### Computed maximum atomic spin moment and density of states near the Fermi level for single layers

We worked through 8 single layers in the unnamed code, computing the maximum atomic spin moment and density of states near the Fermi level of each with r2SCAN, and the results went into the table below. We did not relax the structures in these runs. That had been done beforehand with PBEsol.

```
crystal	max. spin moment of an atom (μB)	DOS within 0.2 eV of the Fermi level (states/eV per atom)
NiPd5Br2	1.3	1.20
CoPd5Br2	2.4	0.81
VPd5Br2	1.4	0.59
ZrVTeSe3	1.4	0.40
NiCuO4	0.4	0.33
CrNiS2Br2	2.7	0.31
MnCrS2Br2	3.7	0.29
Mn2SbPSe6	3.9	0.23
```

When we lined up density of states near the Fermi level against maximum atomic spin moment, the crystals with a higher density of states near the Fermi level mostly had a smaller maximum atomic spin moment, though not in every case. CoPd5Br2 and NiCuO4 were among the cases that broke the trend. With 0.81 states/eV per atom, CoPd5Br2 had a density of states near the Fermi level that was higher than the 0.33 states/eV per atom of NiCuO4, and still its maximum atomic spin moment of 2.4 μB was larger than the 0.4 μB of NiCuO4. The 3 crystals that contain palladium had a mean density of states near the Fermi level of 0.87 states/eV per atom, compared with 0.31 states/eV per atom for the others.